Calculated gap between filled and empty levels, maximum shift of a host atom and outward shift of the neighbours of point defects in crystals that contain hafnium

The table below lists gap between filled and empty levels, maximum shift of a host atom and outward shift of the neighbours for 6 point defects in crystals that contain hafnium, all calculated at the PBE level with GPAW 26.7.0.

```
crystal     crystal structure                                                                 defect  gap between filled and empty levels (eV)  max. shift of a host atom (Å)  mean outward shift of neighbours (Å)
HfO2                        –                                     O vacancy, sheet, cell of 35 atoms                                      1.27                            0.1                                 0.029
HfTiS4                     Pc                                           Hf vacancy, cell of 23 atoms                                      0.00                            0.8                                 0.153
Zr2HfTiO8               I-42m                                    Ti-on-Zr antisite, cell of 24 atoms                                      3.11                            0.2                                -0.169
SrLi2HfGe2              P-62m                                    Ge-on-Li antisite, cell of 36 atoms                                      0.00                            0.2                                 0.039
HfSnTe4                   I-4  Sn vacancy, −1.2% biaxial strain in the (001) plane, cell of 29 atoms                                      0.30                            1.3                                -0.838
ZrHfSi2O8               I-4m2                             Si vacancy (site 2 of 2), cell of 35 atoms                                      0.00                            0.1                                 0.076
```

Where the gap between filled and empty levels is larger, the outward shift of the neighbours is usually smaller. Against this trend, the O vacancy in HfO2 has a larger gap between filled and empty levels than the Sn vacancy in HfSnTe4 (1.27 eV and 0.30 eV), but its outward shift of the neighbours of 0.029 Å is larger than the -0.838 Å of the Sn vacancy in HfSnTe4. Averaged over the 3 crystals that contain oxygen, the gap between filled and empty levels is 1.46 eV, compared with 0.10 eV for all others.